This table gives calculated density of states near the Fermi level, mean nearest-neighbour distance and Fermi velocity for 18 crystals of space group I4/mmm. All values come from AM05 calculations that we run in VASP 6.6.1.

```
crystal,DOS within 0.2 eV of the Fermi level (states/eV per atom),mean nearest-neighbour distance (Å),mean Fermi velocity (×10⁵ m/s)
Sn,0.5,3.2490,15.4
Ag3Au,0.3,2.8657,12.9
Al3Cu,0.3,2.7487,12.6
AgAu2,0.3,2.8079,11.9
AlAu2,0.2,2.7191,11.6
InAu2,0.3,2.8211,11.2
Cu3Au,0.3,2.6251,10.3
Au2Pd,0.3,2.7689,9.2
MnAu2,0.3,2.7321,7.9
Ta2PtRu,0.7,2.7826,5.7
TiAl3,0.4,2.6973,4.6
Pd,1.5,2.6760,4.3
Zr2Ag,0.6,2.9878,4.2
Cu2Ir,0.9,2.5524,3.8
AgRu3,1.3,2.6633,3.7
AuPt3,1.4,2.7869,3.2
Ni,1.5,2.3950,3.0
CsO2,2.3,1.8756,0.9
```

- CsO2 has the highest density of states near the Fermi level in the table (2.3 states/eV per atom), and AlAu2 has the lowest density of states near the Fermi level (0.2 states/eV per atom).
- The Fermi velocity and the density of states near the Fermi level mostly move in opposite directions: a higher Fermi velocity usually comes with a lower density of states near the Fermi level.
- Sn does not follow this trend. Its Fermi velocity is higher than that of InAu2 (15.4 ×10⁵ m/s against 11.2 ×10⁵ m/s), but its density of states near the Fermi level is higher (0.5 states/eV per atom against 0.3 states/eV per atom).
- The mean density of states near the Fermi level is 0.4 states/eV per atom for the 8 crystals that contain gold, compared with 1.0 states/eV per atom for the rest of the table.